The table lists the ionisation energy, minimum direct gap and electron affinity of 8 sheets that contain oxygen. All values were calculated with rVV10 in VASP 6.6.1.

| crystal | form | ionisation energy (eV) | minimum direct gap (eV) | electron affinity (eV) |
|---|---|---|---|---|
| HfW2O8 | 2 layers | 9.05 | 3.7 | 5.37 |
| Al2Si4O11 | 2 layers | 7.08 | 4.0 | 3.09 |
| PbSeO3 | 2 layers | 6.03 | 3.1 | 3.00 |
| NbBr2O | single layer | 5.84 | 1.0 | 4.98 |
| CaCl2O4 | 2 layers | 4.90 | 2.4 | 2.46 |
| PdPtTe4O10 | 2 layers | 4.56 | 0.5 | 4.10 |
| PbO | 2 layers | 4.47 | 2.1 | 2.57 |
| CoAuH4O4 | 2 layers | 3.65 | 0.8 | 3.36 |

A larger minimum direct gap usually goes with a higher ionisation energy in this table. The trend fails for Al2Si4O11 against HfW2O8. Minimum direct gap: 4.0 eV and 3.7 eV. Ionisation energy: 7.08 eV and 9.05 eV. The ionisation energy of Al2Si4O11 is lower despite the larger minimum direct gap. Top of the range in ionisation energy: HfW2O8, 9.05 eV. Bottom: CoAuH4O4, 3.65 eV.